The following 14 crystals of space group R-3 were calculated with PET-OMAD-S in UPET, and the table reports their mean nearest-neighbour distances. The mean atomic mass given in the table is derived from the composition alone.

| crystal | mean nearest-neighbour distance (Å) | mean atomic mass (u) |
|---|---|---|
| MgTiSe3 | 2.5587 | 61.8 |
| MgGeO3 | 1.9023 | 29.0 |
| Al3GaO6 | 1.8663 | 24.7 |
| CaMgSi2O6 | 1.8530 | 21.7 |
| LiAsO3 | 1.8822 | 26.0 |
| MgTiS3 | 2.4069 | 33.7 |
| TiNbAl10 | 2.7453 | 34.2 |
| NbAl10W | 2.7210 | 45.5 |
| Li2TaPO6 | 1.7912 | 32.2 |
| Si3C | 1.8405 | 24.1 |
| TiZnO3 | 1.8973 | 32.2 |
| AlCoO3 | 1.8642 | 26.8 |
| LiMo6Se8 | 2.5205 | 81.0 |
| MgSiO3 | 1.8182 | 20.1 |

The mean nearest-neighbour distance is largest for TiNbAl10 and smallest for Li2TaPO6, with values of 2.7453 Å and 1.7912 Å respectively. Crystals with a larger mean nearest-neighbour distance tend to have a higher mean atomic mass as well, although the trend is not without exceptions. The trend does not hold for Al3GaO6 and Li2TaPO6. Although the mean nearest-neighbour distance of Al3GaO6 is larger (1.8663 Å compared with 1.7912 Å), its mean atomic mass of 24.7 u is lower than the 32.2 u of Li2TaPO6.